**Calculated Young's modulus, volume per atom, elastic constant C44 and maximum zone-centre phonon frequency without LO shift for crystals of space group P4/mmm**

This table covers 9 crystals of space group P4/mmm. Their Young's modulus, volume per atom, elastic constant C44 and maximum zone-centre phonon frequency without LO shift come from MACE-MPA-0 calculations run in MACE.

```
crystal	Young's modulus (GPa)	volume per atom (Å³)	C44 (GPa)	max. phonon at Γ, no LO shift (cm⁻¹)
Mg2ZnCuO4	203	9.8	93.8	459.84
HfNbN2	254	11.4	54.6	449.14
Fe6NiCu	134	11.9	120.9	263.21
Ba2MnCoO6	142	13.1	72.7	454.54
Ba3ZrRu2O9	186	14.1	73.9	655.61
Ta3Ru5W2	211	15.6	61.4	156.88
InCuPt2	158	15.9	68.8	177.46
TiAlAg2	85	16.8	71.8	232.78
Cs2LiInI6	13	45.7	3.5	166.25
```

In most pairs, the crystal with the larger volume per atom has the lower maximum zone-centre phonon frequency without LO shift. The tendency fails for Ba3ZrRu2O9 and HfNbN2. Although Ba3ZrRu2O9 has the larger volume per atom, 14.1 Å³ against 11.4 Å³, its maximum zone-centre phonon frequency without LO shift of 655.61 cm⁻¹ is higher than the 449.14 cm⁻¹ of HfNbN2.